For each of 7 films with (10-10) faces, work function and density of states near the Fermi level are given. These were obtained with PBE, run in GPAW.

```
crystal         crystal structure                    film  work function (eV)  DOS within 0.2 eV of the Fermi level (states/eV per atom)
Ru(10-10)                       –  9 Å, Ru at the surface                4.73                                                       1.31
CoGe2(10-10)            CdI2 type                  13.1 Å                4.30                                                       0.61
NiBi(10-10)             NiAs type                  10.9 Å                4.14                                                       0.73
TaW2(10-10)             CdI2 type                   7.9 Å                4.26                                                       0.99
Mg2Zn(10-10)                P-62m                  13.9 Å                3.51                                                       0.39
Mo4PC3(10-10)                   –  10 Å, P at the surface                4.99                                                       0.54
Ta2NbN3(10-10)              P-62m                   8.9 Å                4.45                                                       0.52
```

No consistent trend links the density of states near the Fermi level to the work function across these crystals.